# Crystals of space group C2/m, calculated net spin moment per atom and band gap on the k-point mesh

The table lists net spin moment per atom and band gap on the k-point mesh for 12 crystals of space group C2/m, calculated with r2SCAN in VASP. The structures used here were relaxed with PBE+U in advance. Gaps under 0.1 eV are given as zero. These calculations do not show whether all of these crystals can be made. Some exist only on paper.

| crystal | net moment per atom (μB) | gap on the k-point mesh (eV) |
|---|---|---|
| Na3Cr2SbO6 | 0.00 | 0.5 |
| LuV4Ag3O12 | 0.00 | 0.0 |
| BaMn2Co2O8 | 0.00 | 0.8 |
| Li3Co2RuO6 | 0.00 | 0.0 |
| CoNi3Ag4O8 | 0.06 | 0.0 |
| Li3Ti4Cr2O13 | 0.23 | 0.0 |
| NaHf2MnF11 | 0.33 | 4.4 |
| Cs2NaMnF6 | 0.40 | 0.8 |
| K2Cr9O19 | 0.60 | 0.0 |
| CrCoCu2O4 | 0.86 | 0.0 |
| Cs3Mn8O17 | 0.89 | 0.0 |
| Li4Fe3CoO8 | 0.94 | 0.8 |

These entries show no clear dependence of the band gap on the k-point mesh on the net spin moment per atom.